### Crystals that contain antimony and their maximum zone-centre phonon frequency without LO shift, c-axis lattice thermal conductivity at 300 K, mean nearest-neighbour distance and minimum optical phonon frequency

The numbers below are calculated, not measured. They give maximum zone-centre phonon frequency without LO shift, c-axis lattice thermal conductivity at 300 K, mean nearest-neighbour distance and minimum optical phonon frequency for 10 crystals that contain antimony, from r2SCAN runs in the unnamed code.

| crystal | max. phonon at Γ, no LO shift (cm⁻¹) | c-axis lattice thermal conductivity at 300 K (W/(m K)) | mean nearest-neighbour distance (Å) | min. optical phonon at Γ (cm⁻¹) |
|---|---|---|---|---|
| In7Sb6As (R3m) | 206.98 | 10 | 2.795 | 21.11 |
| Ga3In2Sb5 (I-4m2) | 217.40 | 9 | 2.705 | 37.83 |
| Ga4In3Sb7 (R3m) | 215.17 | 10 | 2.703 | 23.58 |
| Ga2In4Sb3As3 (P3m1) | 224.05 | 9 | 2.643 | 26.03 |
| In6SbAs3P2 (P3m1) | 319.95 | 10 | 2.622 | 26.89 |
| Al2Ga4Sb3As3 (P3m1) | 341.95 | 16 | 2.517 | 33.32 |
| Al5SbAs3P (R3m) | 436.28 | 22 | 2.452 | 47.99 |
| Ga6SbAs4P (P3m1) | 353.96 | 15 | 2.452 | 36.29 |
| Ga3SbAsP (P3m1) | 351.23 | 19 | 2.439 | 50.34 |
| Ga7Sb2As2P3 (R3m) | 365.80 | 12 | 2.433 | 34.03 |

In7Sb6As has the largest mean nearest-neighbour distance, at 2.795 Å. Ga7Sb2As2P3 has the smallest, at 2.433 Å. If you sort by maximum zone-centre phonon frequency without LO shift, the mean nearest-neighbour distance mostly drops as you go. A higher maximum zone-centre phonon frequency without LO shift tends to mean a smaller mean nearest-neighbour distance. Ga3SbAsP and Al5SbAs3P are a counterexample. With 436.28 cm⁻¹ against 351.23 cm⁻¹, Al5SbAs3P has the higher maximum zone-centre phonon frequency without LO shift. But its mean nearest-neighbour distance is larger: 2.452 Å, against 2.439 Å for Ga3SbAsP.